For 17 crystals of space group Cm, the table gives band gaps. Everything in it was computed with GLLB-SC in GPAW. Structural relaxation was done separately, with PBEsol, before any of these values were calculated. The mean atomic mass column comes straight from the formula, not from the calculations.

```
crystal       mean atomic mass (u)  band gap (eV)
Ge3TeSeS                      76.1           0.67
Cd3HgTe4                     131.0           0.81
SnPI                          92.2           0.99
Ga5SbAs2P2                    68.2           1.08
GaIn4AsP4                     72.8           1.16
Cd6Te2Se3S                    99.9           1.33
Cd3Se2S                       87.9           1.69
Ga3InAsP3                     61.5           1.78
Zn2CdHgS4                     71.5           1.96
Cu4I3Cl                       83.8           2.19
Al7Ga2As6P3                   48.4           2.44
Mg5HgTe2Se3S                  70.5           2.60
ZnBeTeS                       58.5           2.77
CdZnS2                        60.5           2.89
MgZnSe2                       61.9           3.31
ScAlGaInO6                    35.2           5.00
Al2SiGeO7                     24.2           6.62
```

Crystals with a higher mean atomic mass mostly have a smaller band gap, though not in every case. Cu4I3Cl and Ga5SbAs2P2 go against it. The mean atomic mass of Cu4I3Cl is higher than that of Ga5SbAs2P2 (83.8 u and 68.2 u), but the band gap of Cu4I3Cl is larger: 2.19 eV compared with 1.08 eV. The same thing happens with Cd6Te2Se3S and Ge3TeSeS. The mean atomic mass of Cd6Te2Se3S is higher than that of Ge3TeSeS (99.9 u vs. 76.1 u), yet its band gap is larger (1.33 eV vs. 0.67 eV).